For 8 films with (10-10) faces, electron affinity, ionisation energy, minimum direct gap and mean nearest-neighbour distance were computed using PBEsol in VASP 6.6.1, and the results are collected below.

| crystal | crystal structure | film | electron affinity (eV) | ionisation energy (eV) | minimum direct gap (eV) | mean nearest-neighbour distance (Å) |
|---|---|---|---|---|---|---|
| AgCl(10-10) | wurtzite | 14.6 Å | 4.96 | 6.4 | 1.420 | 2.49 |
| CdSe(10-10) | – | 15 Å, Se at the surface | 4.67 | 5.7 | 1.003 | 2.60 |
| BP(10-10) | wurtzite | 8.3 Å | 4.51 | 5.1 | 1.639 | 1.90 |
| GaN(10-10) | – | 8 Å, Ga at the surface | 4.10 | 5.7 | 1.653 | 1.87 |
| Zn2TeS(10-10) | – | 7 Å, S at the surface | 4.06 | 5.8 | 1.788 | 2.36 |
| AlSb(10-10) | wurtzite | 7.5 Å | 3.91 | 4.9 | 1.087 | 2.63 |
| MgSe(10-10) | wurtzite | 14.6 Å | 3.71 | 6.2 | 2.535 | 2.53 |
| NaSrAs(10-10) | P-62m | 20.2 Å | 2.29 | 2.8 | 0.503 | 3.01 |

The mean nearest-neighbour distance mostly runs against the minimum direct gap here, with some exceptions. Not every pair fits. MgSe(10-10) has 2.535 eV for the minimum direct gap and BP(10-10) has 1.639 eV, but the mean nearest-neighbour distance of MgSe(10-10) (2.53 Å) is larger than that of BP(10-10) (1.90 Å). Of all entries, NaSrAs(10-10) has the largest mean nearest-neighbour distance (3.01 Å) and GaN(10-10) the smallest (1.87 Å).